Crystals of space group P4/mmm that contain selenium: bulk modulus, elastic constant C33 and Poisson's ratio

We calculated bulk modulus, elastic constant C33 and Poisson's ratio for 14 crystals of space group P4/mmm that contain selenium. The runs used PBEsol in VASP. Results are in the table.

```
crystal,bulk modulus (GPa),C33 (GPa),Poisson's ratio
Li4PbSe2I2,25.82,35.7,0.31
HgCdSe2,71.84,122.8,0.33
Pb4Te3Se,46.55,124.8,0.25
SrMgSe2,51.78,115.5,0.24
SrZrSeO2,109.04,164.1,0.26
Cd2SeS,77.19,133.6,0.31
Hg4TeSe2S,65.05,106.8,0.36
BaZrSeO2,107.74,173.7,0.26
ZrPbSeO2,111.00,155.8,0.29
SrLi4Se2I2,24.38,33.6,0.31
Ge4TeSe2S,63.62,183.6,0.27
NbSeF2,101.97,313.2,0.32
SnPb3Te3Se,47.60,127.4,0.26
Cd4Te3Se,58.88,100.2,0.32
```

The bulk modulus ranges from 24.38 GPa for SrLi4Se2I2 to 111.00 GPa for ZrPbSeO2. The trend is positive. Crystals whose bulk modulus is higher usually show a higher elastic constant C33. Compare Hg4TeSe2S and SnPb3Te3Se. Bulk modulus: 65.05 GPa and 47.60 GPa. Elastic constant C33: 106.8 GPa and 127.4 GPa. So Hg4TeSe2S has the higher bulk modulus but the lower elastic constant C33. Whether each of these crystals can actually be made is not shown by these calculations. Some are known only on paper.